### Results for films that contain germanium: surface energy and minimum direct gap

We calculate the surface energy and minimum direct gap of 14 films that contain germanium with PBE, using VASP, and collect the values in the table below.

```
crystal            crystal structure    film  surface energy (J/m²)  minimum direct gap (eV)
RbKGeF6(11-20)                  P3m1  11.7 Å                   0.28                    5.306
Li4SiGeS6(010)                    Cm   5.9 Å                   0.24                    2.507
Li2WGeO6(11-20)                  R-3  10.1 Å                   0.90                    2.173
SiGeN2O(010)                      Cm   6.0 Å                   1.75                    1.726
HgGeAsN(11-20)                  P3m1   3.9 Å                   0.23                    1.664
K2Au2GeSe4(010)                 Fddd  14.0 Å                   0.15                    1.490
GeSe2(110)                     I-42d   6.4 Å                   0.37                    1.457
GeSnTeS(11-20)                   R3m   4.2 Å                   0.13                    1.413
Ge4Se5S3(100)                     C2  10.2 Å                   0.27                    1.323
Ge2SnTeSe2(11-20)               P3m1   8.3 Å                   0.19                    0.910
NaGeN(11-20)                  P6_3mc   6.2 Å                   0.74                    0.892
Ag4GeCS6(010)                     Cm  17.7 Å                   0.06                    0.870
Si3GeC2(100)                    Imm2   9.7 Å                   1.28                    0.707
Ba6SiGeI4(010)                  Fdd2  10.7 Å                   0.25                    0.414
```

The largest minimum direct gap belongs to RbKGeF6(11-20) (5.306 eV), the smallest to Ba6SiGeI4(010) (0.414 eV). We find no clear link between the surface energy and the minimum direct gap in this set.